# Crystals that contain bromine: calculated maximum zone-centre phonon frequency without LO shift and mean nearest-neighbour distance

I calculated maximum zone-centre phonon frequency without LO shift and mean nearest-neighbour distance for 6 crystals that contain bromine with CHGNet 0.3.0, using the chgnet package. The results are collected in the table below.

| crystal | max. phonon at Γ, no LO shift (cm⁻¹) | mean nearest-neighbour distance (Å) |
|---|---|---|
| K3BrCl2 (P-3m1) | 108 | 3.3286 |
| CsPbBr3 (cubic perovskite) | 97 | 3.2633 |
| CsGeBr3 (cubic perovskite) | 68 | 3.0320 |
| NaYAsBr (P4/mmm) | 133 | 2.9027 |
| Ba2Fe2Se2Br2O (I4/mmm) | 239 | 2.7454 |
| LiBr (wurtzite) | 273 | 2.5575 |

On the whole, a larger mean nearest-neighbour distance goes with a lower maximum zone-centre phonon frequency without LO shift in this table. K3BrCl2 and CsGeBr3 are an exception. K3BrCl2 has the larger mean nearest-neighbour distance (3.3286 Å against 3.0320 Å). Yet its maximum zone-centre phonon frequency without LO shift is higher, at 108 cm⁻¹ against 68 cm⁻¹. The largest mean nearest-neighbour distance in the table belongs to K3BrCl2 (3.3286 Å), the smallest to LiBr (2.5575 Å).